### Elastic constant C11 and longitudinal speed of sound of crystals that contain niobium

Below are elastic constant C11 and longitudinal speed of sound of 9 crystals that contain niobium. The values come from PBEsol calculations run in the unnamed plane-wave code.

```
crystal    structure  C11 (GPa)  longitudinal speed of sound (km/s)
TiNbB4        P6/mmm      659.8                               10.32
RbKNb2O6      P4/mmm      343.4                                8.17
NbO2          rutile      339.2                                8.08
Zr2Nb2CN        P4mm      335.1                                6.46
HfTaNbN3        I4mm      517.9                                6.20
Ba2NbInO6     P4/mmm      295.7                                6.19
Nb5WMo4       P4/mmm      405.2                                5.79
NbRu          P4/mmm      331.1                                5.65
NbTe2      CdI2 type      119.4                                3.19
```

Crystals with a higher elastic constant C11 mostly have a higher longitudinal speed of sound as well. Nb5WMo4 and Zr2Nb2CN break the pattern. Elastic constant C11: 405.2 GPa for Nb5WMo4, 335.1 GPa for Zr2Nb2CN. Longitudinal speed of sound: 5.79 km/s for Nb5WMo4, 6.46 km/s for Zr2Nb2CN, so the longitudinal speed of sound of Nb5WMo4 is lower. At the top of the longitudinal speed of sound range is TiNbB4 with 10.32 km/s. At the bottom is NbTe2 with 3.19 km/s. Calculations of this kind leave open whether each crystal can be made. Some of them exist only on paper.